# Computed mean nearest-neighbour distance, formation energy and maximum zone-centre phonon frequency without LO shift of crystals that contain mercury

For 18 crystals that contain mercury, I calculated the mean nearest-neighbour distance, formation energy and maximum zone-centre phonon frequency without LO shift with PET-OMAD-S in UPET 0.3.1, and the results are in the table below.

| crystal | structure | mean nearest-neighbour distance (Å) | formation energy (eV/atom) | max. phonon at Γ, no LO shift (cm⁻¹) |
|---|---|---|---|---|
| Hf2HgN2 | P4mm | 2.1661 | −0.90 | 611.1 |
| MgHgS2 | P3m1 | 2.4753 | −0.80 | 327.0 |
| Mg2Zn3Hg3S8 | P3m1 | 2.3999 | −0.71 | 395.4 |
| MgHg2S3 | I-4m2 | 2.4941 | −0.60 | 343.7 |
| Rb2HgSnTe4 | I-42m | 3.0217 | −0.56 | 184.4 |
| Mg2Hg2Te3Se | Cm | 2.7104 | −0.53 | 269.3 |
| Zn2Cd3HgSe6 | Cm | 2.5231 | −0.52 | 207.6 |
| Cd3HgS4 | P-4m2 | 2.5258 | −0.52 | 281.7 |
| Cd7HgTe2Se6 | Amm2 | 2.6574 | −0.46 | 187.3 |
| CaHg2Sb2 | P-3m1 | 2.9237 | −0.34 | 145.4 |
| CuAgHgSnS4 | I-4 | 2.3528 | −0.29 | 324.5 |
| Zn2Hg2As2BrCl | P3m1 | 2.4988 | −0.27 | 253.9 |
| Ca2HgH6 | I4/mmm | 2.0727 | −0.26 | 1283.1 |
| Cu2HgSnTeSeS2 | Cm | 2.3933 | −0.24 | 292.9 |
| CdHg3Te2Se2 | Pm | 2.6917 | −0.23 | 160.6 |
| TiCu2HgTe4 | I-42m | 2.6018 | −0.18 | 284.6 |
| Hg5Te2Se2S | R3m | 2.6660 | −0.15 | 242.8 |
| HgSe2C2 | Pc | 1.7203 | 0.60 | 1504.6 |

Rb2HgSnTe4 has the largest mean nearest-neighbour distance in the table, at 3.0217 Å, and HgSe2C2 the smallest, at 1.7203 Å. There is a tendency for a higher maximum zone-centre phonon frequency without LO shift to come with a smaller mean nearest-neighbour distance. Against this, MgHg2S3 has a higher maximum zone-centre phonon frequency without LO shift than Cu2HgSnTeSeS2 (343.7 cm⁻¹ against 292.9 cm⁻¹), while its mean nearest-neighbour distance is larger: 2.4941 Å against 2.3933 Å. Mg2Hg2Te3Se and Zn2Cd3HgSe6 are another exception: Mg2Hg2Te3Se has the higher maximum zone-centre phonon frequency without LO shift (269.3 cm⁻¹ against 207.6 cm⁻¹), yet its mean nearest-neighbour distance is larger than that of Zn2Cd3HgSe6 (2.7104 Å against 2.5231 Å).